The table below lists the maximum gap near the Fermi level and maximum atomic spin moment of 8 point defects in crystals that contain nitrogen, and every value in it was calculated with PBE in SIESTA 5.4.2. Before these calculations, the crystal structures had already been relaxed with a different method, PBEsol.

```
crystal   crystal structure                                                                defect  max. gap near the Fermi level (eV)  max. spin moment of an atom (μB)
Si2GeN4                  Pm                                                               6.25% C                               2.454                             0.700
Hf2N2O                 C2/m                    Hf vacancy (next to 4 N and 3 O), cell of 29 atoms                               1.098                             0.624
MgGeN2                 P3m1  Ge vacancy, +2% biaxial strain in the (0001) plane, cell of 35 atoms                               0.417                             1.376
YAl2InN4              P-42m                                                               12.5% C                               0.772                             0.547
Ge3N4                  P31c                                      N interstitial, cell of 29 atoms                               0.754                             0.428
Ge2SiN4               I-42d                                                              12.5% In                               2.145                             0.131
Si3Ge3N8                 R3                                          Ge vacancy, cell of 27 atoms                               2.415                             0.731
Sc3Al2N5               C2/m                                            Si-doped, cell of 30 atoms                               0.374                             0.317
```

If we compare the maximum gap near the Fermi level with the maximum atomic spin moment, no clear pattern appears in these data. Reading down the column, we find that the maximum atomic spin moment is largest for the Ge vacancy in MgGeN2, at 1.376 μB, and smallest for Ge2SiN4 with 12.5% In, at 0.131 μB.